Listed below are 8 point defects in crystals that contain phosphorus together with their outward shift of the neighbours and maximum shift of a host atom. These quantities were computed with PET-OMat-S, and the calculations were run in UPET 0.3.1.

| crystal | crystal structure | defect | mean outward shift of neighbours (Å) | max. shift of a host atom (Å) |
|---|---|---|---|---|
| In2SbP | P3m1 | P-on-In antisite (next to 1 P and 3 Sb), cell of 36 atoms | -0.19 | 0.23 |
| Ga3Sb2P | P3m1 | Sb vacancy (site 2 of 2), cell of 23 atoms | -0.27 | 0.49 |
| AlInP2 | R3m | Al vacancy, cell of 27 atoms | -0.67 | 2.23 |
| BP | Imm2 | B-on-P antisite, −1.2% biaxial strain in the (110) plane, cell of 32 atoms | -0.15 | 0.15 |
| B2PN | R3m | B-on-N antisite, cell of 28 atoms | 0.06 | 0.08 |
| GaAlP2 | R3m | Al-on-P antisite (next to 3 Ga and 1 P), cell of 28 atoms | 0.13 | 0.14 |
| ZnGeP2 | I-42d | Ge-on-Zn antisite, cell of 32 atoms | 0.02 | 0.07 |
| Ga2AsP | R3m | As-on-P antisite, cell of 28 atoms | 0.08 | 0.09 |

The maximum shift of a host atom ranges from 0.07 Å for the Ge-on-Zn antisite in ZnGeP2 to 2.23 Å for the Al vacancy in AlInP2. A larger outward shift of the neighbours is, for the most part, accompanied by a smaller maximum shift of a host atom. A counterexample is provided by the Al-on-P antisite in GaAlP2 and the Ge-on-Zn antisite in ZnGeP2. With an outward shift of the neighbours of 0.13 Å, the Al-on-P antisite in GaAlP2 exceeds the 0.02 Å of the Ge-on-Zn antisite in ZnGeP2 in this respect, yet its maximum shift of a host atom is larger: 0.14 Å, as opposed to 0.07 Å for the Ge-on-Zn antisite in ZnGeP2.